Crystals that contain copper: density, maximum atomic spin moment and mean nearest-neighbour distance

The 19 crystals that contain copper in the following table are characterised by their density, maximum atomic spin moment and mean nearest-neighbour distance, each value being the result of a calculation with PBE in the unnamed plane-wave code.

| crystal | structure | density (g/cm³) | max. spin moment of an atom (μB) | mean nearest-neighbour distance (Å) |
|---|---|---|---|---|
| MgCd2CuO4 | P3m1 | 5.46 | 0.37 | 2.04 |
| Cu4P2O9 | P-1 | 4.19 | 0.60 | 1.68 |
| CoNi5CuPt | I2_12_12_1 | 10.84 | 1.85 | 2.49 |
| CeCu2Ge2 | I4/mmm | 7.73 | 0.60 | 2.60 |
| NiCu2S3 | P-6m2 | 4.69 | 0.24 | 2.19 |
| Cu4SiGeO8 | I-4 | 4.76 | 0.60 | 1.79 |
| InCuF4 | Cmmm | 4.80 | 0.15 | 2.14 |
| CdCu3O4 | P3m1 | 5.96 | 0.36 | 1.98 |
| ZnCuO2 | P-4m2 | 5.55 | 0.52 | 1.98 |
| Co2Cu3 | R-3m | 8.88 | 1.66 | 2.51 |
| Zn3Cu2O5 | Imm2 | 5.54 | 0.56 | 1.98 |
| Cu2SnF6 | P-31m | 4.93 | 0.10 | 2.12 |
| Sc3GaCu2O8 | R-3m | 4.61 | 0.59 | 2.04 |
| Cu2AgF4 | Cmmm | 4.94 | 0.39 | 2.04 |
| ErCuAs2 | P4/nmm | 8.37 | 2.59 | 2.69 |
| Li2CuMo2O8 | P-1 | 4.44 | 0.58 | 1.86 |
| Al3Cu4PtRu4 | Cm | 9.55 | 0.27 | 2.43 |
| Mg4CuO5 | R-3m | 4.14 | 0.62 | 2.12 |
| CuSnO3 | R-3 | 6.51 | 0.58 | 2.07 |

Among these crystals the maximum atomic spin moment is largest for ErCuAs2, at 2.59 μB, and smallest for Cu2SnF6, at 0.10 μB. The maximum atomic spin moment and the mean nearest-neighbour distance of these crystals do not appear to be related in any clear way.